The table lists 9 films with (110) faces with their surface energy and mean nearest-neighbour distance, calculated with SevenNet-0 in SevenNet.

```
crystal       crystal structure   film  surface energy (J/m²)  mean nearest-neighbour distance (Å)
ZrHfCN(110)              P4/mmm  6.9 Å                  1.458                                2.255
Mn2ZnNi(110)             P4/mmm  4.1 Å                  1.479                                2.435
Ru(110)                     fcc  6.7 Å                  3.351                                2.442
YN(110)               rock salt  3.5 Å                  1.379                                2.176
NiSi(110)                 P2_13  9.6 Å                  0.691                                2.300
BaTe(110)             rock salt  9.8 Å                  0.373                                3.391
VCo2Si(110)             Heusler  4.0 Å                  1.765                                2.318
MgSiO3(110)                Cmcm  7.7 Å                  1.424                                1.776
ZrHfN2(110)              P4/mmm  6.9 Å                  1.322                                2.232
```

Sorting the crystals by surface energy gives no clear pattern in their mean nearest-neighbour distance. Among these crystals, BaTe(110) has the lowest surface energy, 0.373 J/m², while that of Ru(110) is highest, 3.351 J/m².